Values of ionisation energy, electron affinity and band gap for 10 films with (11-20) faces follow. They were calculated with WC in GPAW. The structures used here were relaxed with PBE in advance.

| crystal | crystal structure | film | ionisation energy (eV) | electron affinity (eV) | band gap (eV) |
|---|---|---|---|---|---|
| Li2HfF6(11-20) | P-31m | 7.5 Å | 7.355 | 3.274 | 4.081 |
| PbSb2O6(11-20) | P-31m | 5.4 Å | 6.681 | 4.310 | 2.371 |
| AlGaInP3(11-20) | P3m1 | 4.0 Å | 5.753 | 3.743 | 2.011 |
| GaAlN2(11-20) | R3m | 4.7 Å | 5.390 | 4.070 | 1.320 |
| In2AsP(11-20) | P3m1 | 6.4 Å | 5.294 | 4.155 | 1.138 |
| In2PN(11-20) | P3m1 | 7.8 Å | 5.254 | 4.578 | 0.676 |
| GaInSbAs(11-20) | R3m | 4.4 Å | 4.970 | 3.642 | 1.328 |
| Ga2SbAs(11-20) | R3m | 10.6 Å | 4.618 | 4.163 | 0.455 |
| InBBiAs(11-20) | R3m | 8.3 Å | 4.409 | 3.953 | 0.456 |
| LiYNCl(11-20) | R3m | 7.0 Å | 3.658 | 1.660 | 1.998 |

A higher ionisation energy tends to go with a larger band gap, with some exceptions. In2PN(11-20) is an exception: its ionisation energy is higher than that of LiYNCl(11-20) (5.254 eV against 3.658 eV), yet its band gap is smaller (0.676 eV against 1.998 eV).

The 4 crystals that contain arsenic have a mean band gap of 0.844 eV, the others one of 2.076 eV. At 4.081 eV, the band gap of Li2HfF6(11-20) is the largest band gap in the table. At 0.455 eV, that of Ga2SbAs(11-20) is the smallest band gap.